The following table summarises calculated surface energy and mean nearest-neighbour distance for 11 films that contain silicon, obtained with MACE-MPA-0 in MACE.

```
crystal          crystal structure    film  surface energy (J/m²)  mean nearest-neighbour distance (Å)
ZrSiC2(10-10)               P6_3mc  11.5 Å                  0.446                                1.940
SiO2(110)                   rutile   5.9 Å                  0.764                                1.715
Si3C(11-20)                    R3m   5.0 Å                  1.101                                1.987
SiGeO4(001)                   P2_1   7.1 Å                  1.414                                1.636
CoNi2Si6(10-10)              P-3m1  13.0 Å                  1.428                                2.298
CoNiSi4(110)              I4_1/amd   3.8 Å                  1.470                                2.307
Ru2SiGe(100)                  P2_1   9.6 Å                  1.750                                2.479
Zr2Si(101)                  I4/mcm   6.2 Å                  1.853                                2.704
HfCo2Si2(100)               I4/mmm   3.7 Å                  2.354                                2.344
TiCoSi(10-10)                P-62m  15.5 Å                  2.712                                2.409
HfReSi(10-10)                P-62m  12.0 Å                  2.777                                2.563
```

Sorting the crystals by surface energy reveals a general tendency for the mean nearest-neighbour distance to be larger where the surface energy is higher. A counterexample is provided by SiGeO4(001), whose surface energy of 1.414 J/m² is higher than the 0.446 J/m² of ZrSiC2(10-10), while its mean nearest-neighbour distance of 1.636 Å is smaller than that of ZrSiC2(10-10), which is 1.940 Å.

Another such case concerns HfCo2Si2(100) and Ru2SiGe(100). Of the two, HfCo2Si2(100) has the higher surface energy, 2.354 J/m² as opposed to 1.750 J/m². Even so, its mean nearest-neighbour distance is smaller, with 2.344 Å for HfCo2Si2(100) and 2.479 Å for Ru2SiGe(100). The surface energy ranges from 0.446 J/m² for ZrSiC2(10-10) to 2.777 J/m² for HfReSi(10-10). Comparing SiGeO4(001) with CoNi2Si6(10-10) is instructive here: their surface energy differs only slightly, 1.414 J/m² against 1.428 J/m², while their mean nearest-neighbour distance is clearly different, 1.636 Å against 2.298 Å.